### Table of minimum direct gap, longitudinal speed of sound and Debye temperature for a set of crystals that contain chlorine

The following table gives calculated values for 15 crystals that contain chlorine. The minimum direct gap, longitudinal speed of sound and Debye temperature were computed with PBEsol, and all runs were performed with VASP.

```
crystal             structure  minimum direct gap (eV)  longitudinal speed of sound (km/s)  elastic Debye temperature (K)
Cs2PtCl6                Fm-3m                     1.96                                 2.2                         135.35
Rb2PtCl6                Fm-3m                     1.80                                 2.5                         155.25
TlCl                CsCl type                     1.80                                 2.5                         140.83
SrCl2                    Pnnm                     5.27                                 2.7                         166.22
Rb2SeCl6                Fm-3m                     2.69                                 2.8                         173.05
CsGeCl3                   R3m                     1.19                                 2.8                         182.80
RbClF2                   R-3m                     3.54                                 3.2                         214.09
LiAsCl6                   R-3                     1.25                                 3.2                         206.21
KClF2                    R-3m                     3.50                                 3.5                         208.57
BaCl2                    Pnma                     4.88                                 3.5                         192.45
Li2Ag2BrCl3               R3m                     2.42                                 3.5                         196.57
Ca2SbCl                  P3m1                     1.37                                 3.8                         185.23
KCl                 rock salt                     5.09                                 4.0                         235.27
CsZnCl3      cubic perovskite                     1.64                                 4.1                         263.70
Na2GaH4ClO4            P4/nmm                     4.12                                 4.7                         369.61
```

The table shows a tendency for Debye temperature and longitudinal speed of sound to increase together, though not without exceptions. RbClF2 and Ca2SbCl form an exception: the higher Debye temperature belongs to RbClF2 (214.09 K, compared with 185.23 K), whereas its longitudinal speed of sound (3.2 km/s) is lower than that of Ca2SbCl (3.8 km/s).